### Results for crystals that contain oxygen: volume per atom, maximum atomic spin moment and band gap

Below are 20 crystals that contain oxygen with their volume per atom, maximum atomic spin moment and band gap. All values were calculated with PBE in VASP 6.6.1.

\begin{tabular}{lrrr}
\hline
crystal & volume per atom (Å³) & max. spin moment of an atom (μB) & band gap (eV) \\
\hline
GdH3O3 (P6\_3/m) & 9.22 & 6.792 & 3.3 \\
Ta2Mn2O7 (Fd-3m) & 12.57 & 4.550 & 1.4 \\
FeSbO3 (R3c) & 13.22 & 3.728 & 1.0 \\
VSn3O8 (Immm) & 11.99 & 0.973 & 0.4 \\
GdO (zinc blende) & 19.51 & 6.766 & 0.0 \\
LuGaFeO4 (R3m) & 12.34 & 3.565 & 0.0 \\
SrFeRuPbO6 (F-43m) & 12.50 & 3.729 & 0.0 \\
MnO (rock salt) & 10.99 & 4.332 & 0.0 \\
CaTi4O8 (R-3m) & 13.30 & 0.473 & 0.0 \\
TiTaPb2O6 (P4/mmm) & 13.16 & 0.403 & 0.0 \\
NaTi4BiO8 (R3m) & 12.26 & 0.514 & 0.0 \\
TaV3O8 (Cmmm) & 10.57 & 1.382 & 0.0 \\
Cr2MoO9 (P4/mmm) & 12.61 & 0.230 & 0.0 \\
MnIn2FeO6 (R3) & 11.39 & 3.557 & 0.0 \\
TaFePb2O6 (Pmm2) & 13.34 & 3.626 & 0.0 \\
MnNiO2 (P3m1) & 10.03 & 4.317 & 0.0 \\
TiV3O6 (R3m) & 19.95 & 0.464 & 0.0 \\
AlCo2O4 (spinel) & 10.01 & 2.813 & 0.0 \\
Fe2WMoO8 (P2) & 11.13 & 3.620 & 0.0 \\
LiNiO2 (C2/m) & 8.63 & 0.721 & 0.0 \\
\hline
\end{tabular}

The volume per atom ranges from 8.63 Å³ for LiNiO2 up to 19.95 Å³ for TiV3O6. The maximum atomic spin moment does not follow the volume per atom in any clear way in this set. It is worth keeping in mind that some of these crystals exist only on paper, and calculations of this sort don't reveal which can be made.